Computed maximum gap near the Fermi level and maximum shift of a host atom across point defects in crystals that contain nitrogen

For 11 point defects in crystals that contain nitrogen, we calculated the maximum gap near the Fermi level and maximum shift of a host atom using PBE as implemented in the unnamed plane-wave code, and the results are collected here.

```
crystal     crystal structure                                               defect  max. gap near the Fermi level (eV)  max. shift of a host atom (Å)
Al3Ga5N8                 P3m1    Al-on-Ga antisite (site 5 of 5), cell of 48 atoms                                2.31                           0.06
InAlN2                     Cm                    In interstitial, cell of 37 atoms                                0.56                           1.28
AlIn2N3                  P3m1            N vacancy (site 6 of 6), cell of 47 atoms                                0.40                           0.30
Sc4Al3InN8               C2/m  N vacancy (next to 4 Al and 2 Sc), cell of 47 atoms                                0.63                           0.10
Ge5SnN8                    Pm           Ge vacancy (site 1 of 5), cell of 27 atoms                                0.61                           0.15
GaInN2                    R3m                    In interstitial, cell of 29 atoms                                0.42                           2.13
ScAlN2                 Pmn2_1                  Sc-on-Al antisite, cell of 32 atoms                                2.54                           0.20
Si3Ge3N8                 Imm2            N vacancy (site 4 of 4), cell of 27 atoms                                0.78                           0.13
Sc2InN3                  Immm                  Sc-on-In antisite, cell of 30 atoms                                1.05                           0.08
AlGaIn2N4                  Pm                  Al-on-Ga antisite, cell of 32 atoms                                0.91                           0.06
SrLiN                P4_2/mmc                    Sr interstitial, cell of 25 atoms                                0.30                           1.29
```

The maximum shift of a host atom and the maximum gap near the Fermi level broadly move in opposite directions: where the maximum shift of a host atom is larger, the maximum gap near the Fermi level is mostly smaller. An exception appears for the Sc-on-Al antisite in ScAlN2 and the N vacancy in Sc4Al3InN8, where the Sc-on-Al antisite in ScAlN2 has the larger maximum shift of a host atom (0.20 Å against 0.10 Å) but a larger maximum gap near the Fermi level (2.54 eV against 0.63 eV).